The following table gives the band gaps of 6 crystals that contain oxygen, as calculated in GPAW with PW91. Structural relaxation was done in advance with r2SCAN, and these calculations start from the relaxed structures. The mean atomic mass in the table is not a result of the calculations. It follows directly from the formula.

| crystal | mean atomic mass (u) | band gap (eV) |
|---|---|---|
| CaZn3O4 (Amm2) | 38 | 1.23 |
| TiO2 (rutile) | 27 | 1.88 |
| ZrTi2Pb3O9 (Cmmm) | 64 | 2.08 |
| KLiNb2O6 (R3m) | 33 | 2.16 |
| HfO2 (fluorite) | 70 | 3.85 |
| AlNO4 (P3_121) | 17 | 5.73 |

Knowing the band gap of a crystal in this table says little about its mean atomic mass. The largest band gap in the table belongs to AlNO4 (5.73 eV), and the smallest belongs to CaZn3O4 (1.23 eV).

With PW91, calculated band gaps tend to come out smaller than the measured values.